Computed density of states near the Fermi level, band gap and lattice parameter a for crystals of space group Fm-3m that contain oxygen

Below are 11 crystals of space group Fm-3m that contain oxygen with their density of states near the Fermi level, band gap and lattice parameter a. The values come from calculations with r2SCAN, run in VASP. The mean atomic mass was not calculated with the other values. It is taken from the formula.

| crystal | mean atomic mass (u) | DOS within 0.2 eV of the Fermi level (states/eV per atom) | band gap (eV) | a (Å) |
|---|---|---|---|---|
| Sr2TaSnO6 | 57.1 | 0.19 | 0.00 | 8.3085 |
| Ba2ScHfO6 | 59.4 | 0.70 | 0.00 | 8.3578 |
| Ba2PdWO6 | 66.1 | 0.32 | 0.00 | 8.2590 |
| Sr2WMoO6 | 55.1 | 0.20 | 0.00 | 8.0225 |
| Sr2OsGeO6 | 53.4 | 0.34 | 0.00 | 7.7893 |
| Sr2MnMoO6 | 42.2 | 0.31 | 0.00 | 7.9515 |
| La2TiFeO6 | 47.8 | 0.25 | 0.00 | 7.8587 |
| CsLaTa2O6 | 73.0 | 0.30 | 0.00 | 8.1669 |
| Sr2CrGeO6 | 39.6 | 0.37 | 0.00 | 7.6456 |
| Sr2CrSnO6 | 44.2 | 0.43 | 0.00 | 7.8983 |
| Sr2CrPbO6 | 53.0 | 0.49 | 0.00 | 8.0543 |

Ba2ScHfO6 has the largest lattice parameter a in the table, 8.3578 Å. Sr2CrGeO6 has the smallest lattice parameter a, 7.6456 Å. In general, the higher the mean atomic mass, the larger the lattice parameter a. Sr2OsGeO6 and Sr2MnMoO6 go against this. The mean atomic mass of Sr2OsGeO6 is higher, 53.4 u against 42.2 u. Yet its lattice parameter a is smaller, 7.7893 Å against 7.9515 Å. The lattice parameter a grows at every step along Sr2CrGeO6 7.6456 Å, Sr2CrSnO6 7.8983 Å, Sr2CrPbO6 8.0543 Å, where one element moves down its group.